Results for crystals of space group Imm2: shear modulus and mean nearest-neighbour distance

For each of 9 crystals of space group Imm2, the table gives the shear modulus and mean nearest-neighbour distance as calculated with MACE-MPA-0 in MACE.

| crystal | shear modulus (GPa) | mean nearest-neighbour distance (Å) |
|---|---|---|
| Ge2N2O | 46 | 1.807 |
| ScTa2VO8 | 90 | 1.997 |
| Si7Ge3C4 | 49 | 2.020 |
| Co3PtRuSi10 | 30 | 2.334 |
| Al3Ga2As4P | 37 | 2.451 |
| Fe2Ni4Ir3 | 107 | 2.554 |
| MgHfFe2Pt2 | 70 | 2.604 |
| EuZn2AlPt | 22 | 2.685 |
| Ta4Al7Co | 60 | 2.716 |

The shear modulus does not follow the mean nearest-neighbour distance in any clear way here. Of the crystals in the table, Ta4Al7Co has the largest mean nearest-neighbour distance, at 2.716 Å, and Ge2N2O has the smallest mean nearest-neighbour distance, at 1.807 Å. The mean nearest-neighbour distance hardly differs between ScTa2VO8 (1.997 Å) and Si7Ge3C4 (2.020 Å), while the shear modulus does: 90 GPa against 49 GPa.

These results say nothing about whether every crystal here can be made. Some are known only from calculations.